The table lists band gap and surface energy for 7 films that contain bismuth, all calculated with LDA in GPAW.

| crystal | crystal structure | film | band gap (eV) | surface energy (J/m²) |
|---|---|---|---|---|
| Al2BiAs(11-20) | R3m | 4.2 Å | 1.5 | 0.525 |
| Ga2BiAs(11-20) | R3m | 10.5 Å | 0.3 | 0.524 |
| GaInBiAs(11-20) | P3m1 | 6.5 Å | 0.4 | 0.503 |
| Li2Bi2Se3S(100) | Imm2 | 14.0 Å | 0.7 | 0.383 |
| BiSb(11-20) | R3m | 4.4 Å | 0.0 | 0.382 |
| GaInBi2(001) | P-4m2 | 19.0 Å | 0.0 | 0.326 |
| Na3Bi(0001) | P6_3/mmc | 9.6 Å | 0.2 | 0.298 |

Where the surface energy was higher, the band gap was mostly larger too. The comparison of Ga2BiAs(11-20) with Li2Bi2Se3S(100) ran the other way. With 0.524 J/m² against 0.383 J/m², Ga2BiAs(11-20) had the higher surface energy, yet its band gap of 0.3 eV was smaller than the 0.7 eV of Li2Bi2Se3S(100).